### Ionisation energy, electron affinity and minimum direct gap of films that contain arsenic from calculation

We report the ionisation energy, electron affinity and minimum direct gap of 11 films that contain arsenic. Each value was calculated with LDA, as implemented in VASP. Prior to these calculations, the structures were relaxed with PBE.

```
crystal            crystal structure    film  ionisation energy (eV)  electron affinity (eV)  minimum direct gap (eV)
Y4CdAs4S(11-20)                  R3m   9.0 Å                   4.689                   3.623                      1.1
GaInSbAs(100)                   Pmm2  10.9 Å                   4.746                   4.419                      0.3
InAs(110)                zinc blende   6.5 Å                   5.135                   4.680                      0.7
Ga2AsN(11-20)                    R3m   7.3 Å                   5.157                   4.716                      0.5
GaAs(110)                zinc blende   8.1 Å                   5.174                   4.189                      1.0
AlGaSbAs(11-20)                 P3m1   8.5 Å                   5.280                   4.234                      1.0
GaAlAs2(11-20)                   R3m   8.1 Å                   5.379                   4.333                      1.3
Al3GaInAs5(11-20)                R3m   8.2 Å                   5.393                   4.307                      1.3
AlIn2As3(100)                  I-4m2   4.3 Å                   5.400                   3.950                      1.5
Al2AsP(11-20)                    R3m   7.9 Å                   5.729                   4.517                      1.5
AlAs(110)                zinc blende   4.1 Å                   5.835                   3.962                      2.0
```

A larger minimum direct gap is, in most cases, accompanied by a higher ionisation energy. Compared with Ga2AsN(11-20), Y4CdAs4S(11-20) has a larger minimum direct gap (1.1 eV against 0.5 eV) but a lower ionisation energy (4.689 eV against 5.157 eV), contrary to the trend. The minimum direct gap is largest for AlAs(110) (2.0 eV) and smallest for GaInSbAs(100) (0.3 eV).